**The electron affinity, layer spacing and net spin moment per atom of sheets that contain chlorine**

What follows is a table of 15 sheets that contain chlorine, each given with its electron affinity, layer spacing and net spin moment per atom. None of these figures was measured: they come from calculations with rev-vdW-DF2, carried out in VASP 6.6.1.

| crystal | form | electron affinity (eV) | layer spacing (Å) | net moment per atom (μB) |
|---|---|---|---|---|
| FeCl3 | 2 layers | 7.0 | 5.7973 | 1.2 |
| ScFeCl6 | 2 layers | 6.9 | 5.8383 | 0.6 |
| NiCl2O8 | 2 layers | 6.7 | 7.3526 | 0.2 |
| CoCl2 | parallel, Cl over a deeper Cl | 6.3 | 5.7322 | 1.0 |
| CdCoCl4 | 2 layers | 6.3 | 5.7610 | 0.5 |
| MnNi2Cl6 | 2 layers | 5.8 | 5.7891 | 1.0 |
| NiCl2 | 4 layers | 5.8 | 5.7067 | 0.7 |
| Ag2ReCl6 | 2 layers | 5.7 | 5.4707 | 0.3 |
| MnGeCl6 | 2 layers | 5.6 | 5.7854 | 0.6 |
| TiCrCl6 | 2 layers | 5.3 | 5.8089 | 0.5 |
| CrClO | 2 layers | 5.2 | 7.7734 | 1.0 |
| MoCl3 | 2 layers | 5.1 | 6.0932 | 0.2 |
| CoAs2PCl2 | 2 layers | 5.0 | 6.6410 | 0.2 |
| MnCl2 | 2 layers | 4.9 | 5.8492 | 1.7 |
| MnCdCl4 | 2 layers | 4.7 | 5.8570 | 0.8 |

Knowing the net spin moment per atom of one of these crystals says little about its layer spacing. For the 4 members of the table that contain manganese, the mean net spin moment per atom comes to 1.0 μB. The other crystals reach a mean of 0.6 μB.